This entry gives the calculated ionisation energy, electron affinity and band gap for 10 films with (110) faces, obtained with LDA in VASP 6.6.1. A separate method, r2SCAN, supplies the relaxed crystal structures used here.

```
crystal        crystal structure              film  ionisation energy (eV)  electron affinity (eV)  band gap (eV)
SiGeO4(110)               C222_1            15.0 Å                   8.523                   4.332            4.2
LiGaSe2(110)               I-42d            10.4 Å                   6.182                   3.964            2.2
BeSe(110)            zinc blende            20.1 Å                   6.089                   3.920            2.2
Cd2TeSe(110)              Pmn2_1             8.0 Å                   5.592                   4.686            0.9
AlGa2As3(110)             Cmc2_1            11.8 Å                   5.307                   4.094            1.2
InCuSe2(110)               I-42d             8.2 Å                   5.278                   4.655            0.6
SiGe(110)            zinc blende  15.7 Å, H-capped                   4.514                   3.739            0.8
ScAlN2(110)               P4/mmm            10.7 Å                   3.924                   2.737            1.2
Li2VO2F(110)                C2/m             7.9 Å                   3.501                   3.060            0.4
Ca2AuN(110)                 Cmcm             3.4 Å                   2.955                   2.343            0.6
```

The electron affinity ranges from 2.343 eV for Ca2AuN(110) to 4.686 eV for Cd2TeSe(110). The table shows a tendency for the ionisation energy to be higher when the electron affinity is larger. Against the trend, the ionisation energy of InCuSe2(110) is lower than that of LiGaSe2(110), 5.278 eV against 6.182 eV, although its electron affinity is larger, 4.655 eV against 3.964 eV. The mean electron affinity is 4.306 eV for the 4 crystals that contain selenium and 3.384 eV for all other entries.